Please find below the mean nearest-neighbour distance and density of states near the Fermi level of 15 crystals of space group P3m1 that contain palladium, which I calculated with PBEsol in VASP. The column for mean atomic mass requires no calculation, since it follows from the formula.

```
crystal       mean nearest-neighbour distance (Å)  DOS within 0.2 eV of the Fermi level (states/eV per atom)  mean atomic mass (u)
CoNiPdSi6                                    2.31                                                       0.21                  43.6
NiPdSi                                       2.35                                                       0.50                  64.4
Co3Ni2Pd                                     2.44                                                       1.08                  66.8
Pd3Pt2Si3Ge2                                 2.45                                                       0.38                  93.9
In2NiAgPd                                    2.63                                                       0.52                 100.5
AlIn5Pd3                                     2.69                                                       0.36                 102.3
CuPdSnSb                                     2.66                                                       0.36                 102.6
NiAuPdGe                                     2.52                                                       0.62                 108.7
Al2Cu2Au3Pd2                                 2.57                                                       0.34                 109.4
InPd                                         2.69                                                       0.46                 110.6
Co3PdPt2                                     2.53                                                       0.98                 112.2
In2AgAuPd2                                   2.77                                                       0.39                 124.6
In2AuPd2                                     2.67                                                       0.39                 127.9
InAuPdSb                                     2.75                                                       0.35                 135.0
In3Au2Pd                                     2.74                                                       0.32                 140.8
```

There is a general tendency for the mean atomic mass to be higher where the mean nearest-neighbour distance is larger. For AlIn5Pd3 and Co3PdPt2 the tendency is reversed. The mean nearest-neighbour distance is 2.69 Å for AlIn5Pd3 and 2.53 Å for Co3PdPt2, while the mean atomic mass is 102.3 u and 112.2 u, so that the mean atomic mass of AlIn5Pd3 is lower despite its larger mean nearest-neighbour distance. At 2.77 Å, the mean nearest-neighbour distance of In2AgAuPd2 is the largest in the table. That of CoNiPdSi6, at 2.31 Å, is the smallest.